Maximum shift of a host atom and defect formation energy across point defects in crystals that contain nitrogen

The table below lists 8 point defects in crystals that contain nitrogen with their maximum shift of a host atom and defect formation energy, all calculated with PET-MAD-S 1.6 in UPET.

| crystal | crystal structure | defect | max. shift of a host atom (Å) | defect formation energy (eV) |
|---|---|---|---|---|
| HfTiCN | R3m | C vacancy, cell of 27 atoms | 0.12 | 2.0 |
| YSc2N3 | P2/m | N vacancy (site 2 of 4), cell of 23 atoms | 0.12 | 4.2 |
| GaInAsN | R3m | In-on-Ga antisite, cell of 28 atoms | 0.19 | -0.5 |
| Zr3TiN4 | P4/mmm | Ti vacancy, +0.75% biaxial strain in the (001) plane, cell of 31 atoms | 0.14 | 2.3 |
| Ti3InN4 | Pm-3m | N vacancy (next to 6 Ti), cell of 31 atoms | 0.10 | 3.6 |
| HfNb2CN2 | P-3m1 | Nb-on-Hf antisite, cell of 24 atoms | 0.08 | 2.0 |
| HfWN2 | P-6 | W vacancy (6-fold site), cell of 35 atoms | 0.11 | 1.6 |
| TaWN2 | Pmm2 | H interstitial, cell of 33 atoms | 0.11 | 1.2 |

Sorting by defect formation energy does not put the maximum shift of a host atom in any recognizable order.